We calculated electron affinity and band gap for 14 films that contain chlorine. The method was HSE06@PBE and the program was GPAW. The results are collected in the table below. These results rest on structures relaxed with PBEsol, which is another method than the one used here.

```
crystal,crystal structure,film,electron affinity (eV),band gap (eV)
BaHCl(100),P4/nmm,6.5 Å,1.0,4.157
CsCl(001),rock salt,3.4 Å,1.0,5.610
K4NaCl5(001),I4/m,6.1 Å,1.1,6.206
BaCSNCl(010),P2_1/m,6.9 Å,1.1,4.969
BaCl2(001),Pnma,9.4 Å,1.3,6.549
CsRbCl2(10-10),P-3m1,8.0 Å,1.5,5.792
Ca2NCl(11-20),R-3m,9.0 Å,1.6,1.997
Na5Br2Cl3(100),C2/m,9.1 Å,1.7,5.556
Cs2HfCl6(111),Fm-3m,11.9 Å,2.0,5.855
GaCl2(001),Pnna,4.7 Å,2.4,5.201
Li3Al3Cl2F10(110),–,"9 Å, Cl at the surface",2.5,6.781
ZnCl2(110),I-42d,9.7 Å,3.5,5.286
AgCl(110),rock salt,9.6 Å,4.2,2.394
Ag2BrCl(11-20),R-3m,7.9 Å,4.3,2.405
```

Put the electron affinity column next to the band gap column and no pattern appears. In this set there is no clear link between them. For the band gap, the two ends of the range are Li3Al3Cl2F10(110) and Ca2NCl(11-20). Li3Al3Cl2F10(110) sits at the top with 6.781 eV, and Ca2NCl(11-20) sits at the bottom with 1.997 eV.